# Computed electron affinity, ionisation energy and minimum direct gap across films that contain scandium

The table below lists electron affinity, ionisation energy and minimum direct gap for 14 films that contain scandium. All values were calculated with PBEsol in the unnamed code.

| crystal | crystal structure | film | electron affinity (eV) | ionisation energy (eV) | minimum direct gap (eV) |
|---|---|---|---|---|---|
| ScVO4(001) | I4_1/a | 10.6 Å | 5.325 | 7.75 | 2.42 |
| Sc5Al5In10Sb4N16(010) | – | 8 Å, Sb at the surface | 4.430 | 5.35 | 0.92 |
| Sc2Ge2Te4Se(010) | Cm | 11.5 Å | 3.949 | 4.89 | 1.08 |
| ScGaO3(11-20) | R3c | 5.2 Å | 3.654 | 6.59 | 2.95 |
| ScZnGaO4(11-20) | R3m | 6.5 Å | 3.504 | 6.21 | 2.76 |
| Sc2InN3(10-10) | P-3m1 | 14.0 Å | 3.404 | 3.74 | 0.42 |
| Sc2AlInN4(010) | Cm | 6.3 Å | 3.237 | 4.20 | 0.97 |
| YScInN3(11-20) | P3m1 | 5.0 Å | 3.163 | 3.62 | 0.47 |
| ScAlGaN3(11-20) | P3m1 | 4.8 Å | 3.117 | 4.51 | 1.47 |
| NaScZn4N4(100) | P2/m | 5.8 Å | 2.932 | 3.77 | 0.84 |
| Li2ScInO4(100) | I-4m2 | 8.5 Å | 2.724 | 5.34 | 2.96 |
| Y2ScGaN4(11-20) | R3m | 6.6 Å | 2.064 | 3.40 | 1.33 |
| ScGa2N3(110) | – | 10 Å, Sc at the surface | 2.027 | 3.22 | 1.19 |
| Sc2Al3GaN6(10-10) | – | 9 Å, Sc at the surface | 1.732 | 3.86 | 2.16 |

The ionisation energy ranges from 3.22 eV for ScGa2N3(110) to 7.75 eV for ScVO4(001). As a general tendency, the ionisation energy is higher in crystals whose electron affinity is larger. The trend does not hold for Sc2InN3(10-10) and Li2ScInO4(100). Although Sc2InN3(10-10) has the larger electron affinity (3.404 eV versus 2.724 eV), its ionisation energy of 3.74 eV is lower than the 5.34 eV of Li2ScInO4(100). Likewise, YScInN3(11-20) combines a larger electron affinity than Sc2Al3GaN6(10-10) (3.163 eV compared with 1.732 eV) with an ionisation energy that is lower (3.62 eV compared with 3.86 eV). The mean ionisation energy comes to 6.47 eV across the 4 crystals that contain oxygen, and to 4.06 eV across the others.